Listed here are 12 films with (001) faces that contain sulfur together with their surface energy and mean nearest-neighbour distance, each calculated with MACE-MPA-0 in MACE.

```
crystal,crystal structure,film,surface energy (J/m²),mean nearest-neighbour distance (Å)
GaMo4S8(001),F-43m,14.5 Å,0.552,2.334
CsGaS2(001),C2/c,13.8 Å,0.365,2.591
HfSO(001),P2_13,5.6 Å,1.231,2.106
KSbS2(001),C2/c,5.9 Å,0.106,2.624
TiCu4S4(001),I-42m,5.2 Å,0.323,2.219
FeS(001),Pnma,5.6 Å,0.455,2.246
CoS2(001),Pa-3,5.4 Å,0.484,2.190
MgS(001),rock salt,10.4 Å,0.376,2.558
NiSbS(001),P2_13,8.9 Å,0.525,2.385
SnSO(001),P2_13,11.5 Å,0.778,2.177
RbFeS2(001),C2/c,4.8 Å,0.522,2.444
La2SO6(001),C2/c,4.0 Å,0.782,1.834
```

There is a general tendency for the mean nearest-neighbour distance to be smaller in crystals whose surface energy is higher. The tendency does not hold for RbFeS2(001) and TiCu4S4(001). Although the surface energy of RbFeS2(001) is higher (0.522 J/m², compared with 0.323 J/m²), its mean nearest-neighbour distance of 2.444 Å is larger than the 2.219 Å of TiCu4S4(001). The largest mean nearest-neighbour distance in the table belongs to KSbS2(001), at 2.624 Å. The smallest belongs to La2SO6(001), at 1.834 Å.